### Lattice parameter c and band gap of crystals of space group I-4

Calculated values (HISS, the unnamed code) of the lattice parameter c and band gap are listed for 11 crystals of space group I-4. The column of mean atomic mass is derived from the formula alone.

| crystal | c (Å) | band gap (eV) | mean atomic mass (u) |
|---|---|---|---|
| AlCu2BS4 | 9.7685 | 3.49 | 37 |
| Cu2ZnSnS4 | 10.8188 | 2.10 | 55 |
| MgBeSi2As4 | 10.8309 | 2.06 | 49 |
| ZnAg2SnS4 | 10.8445 | 2.30 | 66 |
| LiGa2AgSe4 | 10.8525 | 2.83 | 71 |
| ZnCuAgSnS4 | 11.0271 | 2.09 | 60 |
| MgBeGe2As4 | 11.1079 | 1.65 | 60 |
| MgCuAgSiSe4 | 11.3555 | 2.40 | 67 |
| Cu2ZnSnSe4 | 11.3559 | 1.42 | 78 |
| MgBePb2As4 | 11.9551 | 0.70 | 93 |
| CdCuAgGeTe4 | 12.2755 | 0.99 | 108 |

The lattice parameter c tends to be smaller where the band gap is larger. MgCuAgSiSe4 and MgBeSi2As4 go against this. MgCuAgSiSe4 has the larger band gap (2.40 eV against 2.06 eV), yet its lattice parameter c is larger: 11.3555 Å against 10.8309 Å.

A further counterexample is LiGa2AgSe4 compared with Cu2ZnSnS4. Its band gap is larger (2.83 eV against 2.10 eV), and its lattice parameter c is nevertheless larger (10.8525 Å against 10.8188 Å). The band gap is largest for AlCu2BS4 (3.49 eV) and smallest for MgBePb2As4 (0.70 eV).